# Computed ionisation energy and minimum direct gap for a set of films that contain silicon

This table gives calculated ionisation energy and minimum direct gap for 8 films that contain silicon. The method is HSE06, and the program is VASP 6.6.1. The crystal structures had been relaxed with PBEsol before these calculations.

\begin{tabular}{lrrrr}
\hline
crystal & crystal structure & film & ionisation energy (eV) & minimum direct gap (eV) \\
\hline
Si3N4(0001) & P6\_3/m & 5.8 Å & 7.038 & 3.61 \\
PdRuSi2(001) & P2\_1 & 4.7 Å & 5.102 & 0.81 \\
Si3Sn(11-20) & P3m1 & 6.0 Å, H-capped & 5.535 & 3.06 \\
Mg5Si5As8P2(11-20) & – & 10 Å, P at the surface & 5.162 & 1.05 \\
Mg6SiSn2(001) & Immm & 21.0 Å & 4.156 & 0.47 \\
Si3SnC4(11-20) & P3m1 & 8.0 Å & 5.521 & 1.33 \\
ZrSiC2(11-20) & R3m & 4.9 Å & 3.843 & 0.51 \\
SiGeSn2(11-20) & R3m & 4.3 Å, H-capped & 5.323 & 2.62 \\
\hline
\end{tabular}

The minimum direct gap ranges from 0.47 eV for Mg6SiSn2(001) to 3.61 eV for Si3N4(0001). In general, the minimum direct gap is larger where the ionisation energy is higher, though not in every case.

Compare Mg6SiSn2(001) with ZrSiC2(11-20): a higher ionisation energy for Mg6SiSn2(001) (4.156 eV against 3.843 eV) comes with a smaller minimum direct gap (0.47 eV against 0.51 eV). Nearly the same ionisation energy does not mean the same minimum direct gap, as Si3Sn(11-20) (5.535 eV, 3.06 eV) and Si3SnC4(11-20) (5.521 eV, 1.33 eV) show.